**Values of band gaps in a set of crystals of three elements**

For 9 crystals of three elements, the band gaps were calculated with G0W0@LDA using ABINIT, and the results are collected below. The geometries come from a prior relaxation with PBE+D3(BJ). The mean atomic mass is taken from the formulas. It is not an output of the calculations.

```
crystal  structure  mean atomic mass (u)  band gap (eV)
BiIO        P4/nmm                117.29          2.626
HfPtS4        P2/m                 83.64          1.267
LiAsBr4       C2/m                 66.91          3.221
GaInS2         R3m                 62.17          1.836
LiAlBr4      P-4m2                 58.92          1.638
AlCuF4        Cmmm                 27.75          3.486
MgTiO3        P4mm                 24.03          4.837
AlBN2        P-6m2                 16.45          3.822
MgH2O2       P-3m1                 11.66          7.608
```

In most cases, the larger the band gap, the lower the mean atomic mass. The trend does not hold for BiIO and LiAlBr4, among others: BiIO has the larger band gap of the two (2.626 eV against 1.638 eV) but a higher mean atomic mass (117.29 u against 58.92 u). Values of band gap range from 1.267 eV for HfPtS4 to 7.608 eV for MgH2O2. For the 3 crystals that contain oxygen, the mean band gap comes to 5.024 eV. The other crystals average 2.545 eV.